Using GPAW at the PBEsol level, we obtained the net spin moment per atom and density of states near the Fermi level of 9 crystals of three elements, as listed below. Prior to these calculations, all structures were relaxed with PBE. Unlike the other columns, the mean atomic mass is obtained from the formula rather than from the calculations.

<table>
<tr><th>crystal</th><th>net moment per atom (μB)</th><th>mean atomic mass (u)</th><th>DOS within 0.2 eV of the Fermi level (states/eV per atom)</th></tr>
<tr><td>Ti2CrN3 (P-3m1)</td><td>0.4</td><td>32</td><td>0.50</td></tr>
<tr><td>Mn2Ni2N (Cmmm)</td><td>1.2</td><td>48</td><td>0.76</td></tr>
<tr><td>MnCuP (P4/nmm)</td><td>0.0</td><td>50</td><td>0.31</td></tr>
<tr><td>Fe2Co3Ni3 (Pmmm)</td><td>1.5</td><td>58</td><td>0.86</td></tr>
<tr><td>LaCrGe3 (P6_3/mmc)</td><td>0.3</td><td>82</td><td>0.38</td></tr>
<tr><td>Mn3Fe5Pt2 (R-3m)</td><td>1.8</td><td>83</td><td>1.54</td></tr>
<tr><td>Mn2NiAu (P4/mmm)</td><td>2.1</td><td>91</td><td>0.71</td></tr>
<tr><td>MnCo2Au (Pmm2)</td><td>1.7</td><td>92</td><td>0.91</td></tr>
<tr><td>HfVGe2 (R-3m)</td><td>0.1</td><td>94</td><td>0.73</td></tr>
</table>

Of all entries, Mn2NiAu has the largest net spin moment per atom (2.1 μB) and MnCuP the smallest (0.0 μB). Across the table, net spin moment per atom and density of states near the Fermi level broadly rise together. For Mn2NiAu and Fe2Co3Ni3, the trend does not hold: the net spin moment per atom is 2.1 μB for Mn2NiAu and 1.5 μB for Fe2Co3Ni3, whereas the density of states near the Fermi level is 0.71 states/eV per atom and 0.86 states/eV per atom, respectively, so the density of states near the Fermi level of Mn2NiAu is lower.